This page collects calculated values of mean nearest-neighbour distance, minimum direct gap and ionisation energy for 10 films with (11-20) faces. All calculations were carried out in VASP 6.6.1 with PBEsol.

| crystal | crystal structure | film | mean nearest-neighbour distance (Å) | minimum direct gap (eV) | ionisation energy (eV) |
|---|---|---|---|---|---|
| KNaF2(11-20) | R-3m | 5.2 Å | 2.349 | 4.6 | 5.7 |
| Mg2Zn3S5(11-20) | R3m | 5.8 Å | 2.304 | 2.8 | 6.1 |
| ZnSe(11-20) | wurtzite | 4.0 Å | 2.365 | 2.8 | 6.0 |
| Li2Ga2S3O(11-20) | – | 8 Å, O at the surface | 2.002 | 2.2 | 5.8 |
| ScInO3(11-20) | R3m | 3.4 Å | 2.017 | 2.1 | 5.7 |
| BaHfS3(11-20) | P3m1 | 6.7 Å | 2.512 | 2.0 | 5.4 |
| NaYS2(11-20) | R-3m | 9.8 Å | 2.679 | 1.8 | 4.7 |
| AlP(11-20) | wurtzite | 11.6 Å | 2.337 | 1.7 | 5.8 |
| GaInO3(11-20) | R3c | 5.3 Å | 1.956 | 1.5 | 6.8 |
| GaSb(11-20) | wurtzite | 6.5 Å | 2.635 | 0.9 | 4.9 |

The ionisation energies and mean nearest-neighbour distances broadly run against each other: where the ionisation energy is higher, the mean nearest-neighbour distance is mostly smaller. The trend does not hold for ZnSe(11-20) and ScInO3(11-20). Although the ionisation energy of ZnSe(11-20) is higher (6.0 eV compared with 5.7 eV), its mean nearest-neighbour distance of 2.365 Å is larger than the 2.017 Å of ScInO3(11-20). The mean nearest-neighbour distances range from 1.956 Å for GaInO3(11-20) to 2.679 Å for NaYS2(11-20).